### A table of electron affinity, ionisation energy and band gap for films with (010) faces

Using HSE06@PBE as implemented in GPAW, we computed the electron affinity, ionisation energy and band gap of 7 films with (010) faces, and the table shows them side by side. The structures themselves come from an earlier relaxation with PBEsol.

| crystal | crystal structure | film | electron affinity (eV) | ionisation energy (eV) | band gap (eV) |
|---|---|---|---|---|---|
| Ga3AlN4(010) | Cm | 6.3 Å | 3.464 | 6.8 | 3.31 |
| ZnSiN2(010) | Pna2_1 | 15.6 Å | 3.009 | 7.1 | 4.11 |
| NbGaO4(010) | Cmmm | 10.0 Å | 4.777 | 8.4 | 3.65 |
| SrCl2(010) | Pnnm | 6.6 Å | 2.106 | 8.6 | 6.46 |
| HfSiO4(010) | Cmmm | 6.5 Å | 4.630 | 8.6 | 4.00 |
| HfGeO4(010) | P2_1/m | 5.8 Å | 2.827 | 9.0 | 6.20 |
| BiF3(010) | Pnma | 3.6 Å | 3.633 | 9.3 | 5.68 |

Where the electron affinity is larger, the band gap is usually smaller. HfSiO4(010) and Ga3AlN4(010) do not fit the pattern. The electron affinity of HfSiO4(010), 4.630 eV, is larger than that of Ga3AlN4(010), 3.464 eV, but its band gap is larger: 4.00 eV versus 3.31 eV. Averaged over the 3 crystals that contain oxygen, the electron affinity comes to 4.078 eV. For the others it is 3.053 eV.